## Density and mean nearest-neighbour distance in crystals that contain niobium

Listed below are 6 crystals that contain niobium with their density and mean nearest-neighbour distance, as computed with r2SCAN in VASP 6.6.1. The mean atomic mass given in the table derives from the formula alone.

| crystal | structure | density (g/cm³) | mean atomic mass (u) | mean nearest-neighbour distance (Å) |
|---|---|---|---|---|
| NbW3Si8 | Immm | 8.787 | 72 | 2.622 |
| TaNbP2 | R-3m | 8.630 | 84 | 2.523 |
| NbCuBr2F | P2/m | 5.416 | 67 | 2.355 |
| ZrHfTi2Nb2N6 | C2 | 8.182 | 53 | 2.165 |
| Ti4Nb2C3N3 | Pm | 6.140 | 38 | 2.145 |
| YNbSi2O8 | I-4m2 | 4.579 | 30 | 1.717 |

- Of the crystals listed, NbW3Si8 has the highest density (8.787 g/cm³) and YNbSi2O8 the lowest (4.579 g/cm³).
- The density and the mean nearest-neighbour distance tend to increase together across the table.
- ZrHfTi2Nb2N6 departs from this tendency: its density is higher than that of NbCuBr2F (8.182 g/cm³ against 5.416 g/cm³), yet its mean nearest-neighbour distance is smaller (2.165 Å against 2.355 Å).